### Calculated Poisson's ratio and lattice parameter c for crystals of space group P4/nmm

Using GPAW at the LDA level, we computed the Poisson's ratio and lattice parameter c of 8 crystals of space group P4/nmm. The table collects these results.

```
crystal  Poisson's ratio  c (Å)
CaClF              0.283   6.63
NaCuSe             0.297   6.69
NaLiSe             0.239   6.70
SrClF              0.293   6.80
PbClF              0.341   7.06
CaZnSbF            0.408   8.95
CaAgTeF            0.311   9.34
LiZrSiP            0.182   9.60
```

The Poisson's ratio is highest for CaZnSbF, at 0.408, and lowest for LiZrSiP, at 0.182. We looked for a link between the Poisson's ratio and the lattice parameter c in this table and found none that is clear. If we take only the 5 crystals that contain fluorine, we find a mean Poisson's ratio of 0.327, compared with 0.239 for all others.